### Lattice parameter a and density of crystals of space group Fm-3m that contain oxygen

Calculated lattice parameter a and density for 13 crystals of space group Fm-3m that contain oxygen. Method: PET-OMat-S+D3(BJ). Code: UPET. Mean atomic mass was taken from the chemical formula. No calculation involved.

| crystal | a (Å) | density (g/cm³) | mean atomic mass (u) |
|---|---|---|---|
| Ba2HfTiO6 | 8.18 | 7.244 | 60 |
| BaTi2PbO6 | 7.95 | 7.085 | 54 |
| LuYAl2O6 | 7.34 | 6.949 | 41 |
| Sr2TaGaO6 | 7.93 | 6.942 | 52 |
| Sr2ZnWO6 | 8.01 | 6.723 | 52 |
| Sr2MgWO6 | 7.97 | 6.298 | 48 |
| Sr2GaSbO6 | 7.93 | 6.168 | 46 |
| Ba2YNbO6 | 8.50 | 5.984 | 55 |
| Sr2NbGaO6 | 7.95 | 5.727 | 43 |
| Sr2VGaO6 | 7.75 | 5.596 | 39 |
| BaSrTi2O6 | 7.93 | 5.557 | 42 |
| Sr2ZrTiO6 | 8.06 | 5.201 | 41 |
| SrCaTi2O6 | 7.78 | 4.507 | 32 |

The lattice parameter a of Ba2YNbO6 is the largest here, 8.50 Å. That of LuYAl2O6 is the smallest, 7.34 Å. Trend: larger lattice parameter a, higher mean atomic mass. It holds for most rows, not all. Compare Sr2ZrTiO6 and Sr2TaGaO6. Sr2ZrTiO6 has the larger lattice parameter a, 8.06 Å against 7.93 Å. But its mean atomic mass is lower, 41 u against 52 u. Lattice parameter a is almost equal for BaTi2PbO6 and BaSrTi2O6, at 7.95 Å and 7.93 Å. But mean atomic mass is 54 u for BaTi2PbO6 and 42 u for BaSrTi2O6.